### Calculated minimum direct gap, effective electron mass and mean nearest-neighbour distance for crystals that contain indium

The table lists minimum direct gap, effective electron mass and mean nearest-neighbour distance for 13 crystals that contain indium. All values were calculated with PBE+D3(BJ) in VASP 6.6.1.

| crystal | minimum direct gap (eV) | electron mass (mₑ) | mean nearest-neighbour distance (Å) |
|---|---|---|---|
| InB5N6 (P-62m) | 3.22 | 1.00 | 1.5182 |
| LiInH2F2 (R3m) | 2.82 | 0.53 | 1.9053 |
| LiInCl4 (R-3m) | 2.40 | 0.52 | 2.4214 |
| In2BrClO2 (Pmm2) | 2.19 | 0.29 | 2.3088 |
| AlInSe3 (Cm) | 1.25 | 0.37 | 2.5311 |
| Ga7InSe4S4 (Cm) | 1.07 | 0.15 | 2.4075 |
| InTeI (P2_1/c) | 1.03 | 1.07 | 2.8961 |
| InTeCl (P6_3mc) | 0.81 | 0.44 | 2.8489 |
| In4SeS3 (P-3m1) | 0.68 | 0.12 | 2.5653 |
| Ga7InSe8 (P3m1) | 0.63 | 0.10 | 2.4863 |
| Al2Ga2InAs5 (I-4m2) | 0.63 | 0.05 | 2.4795 |
| In4Se3S (P-6m2) | 0.33 | 0.08 | 2.6301 |
| ZnIn2S4 (R3m) | 0.30 | 0.11 | 2.4454 |

- Effective electron mass and minimum direct gap tend to move together. Where the effective electron mass is larger, the minimum direct gap is mostly larger.
- InTeI goes against this. Its effective electron mass is larger than that of LiInCl4, 1.07 mₑ against 0.52 mₑ. Yet its minimum direct gap is smaller: 1.03 eV against 2.40 eV.
- InTeI has the largest effective electron mass in the table, at 1.07 mₑ. Al2Ga2InAs5 has the smallest effective electron mass, at 0.05 mₑ.
- Of the crystals listed, 4 contain sulfur. On average their effective electron mass is 0.11 mₑ, against 0.49 mₑ for the rest.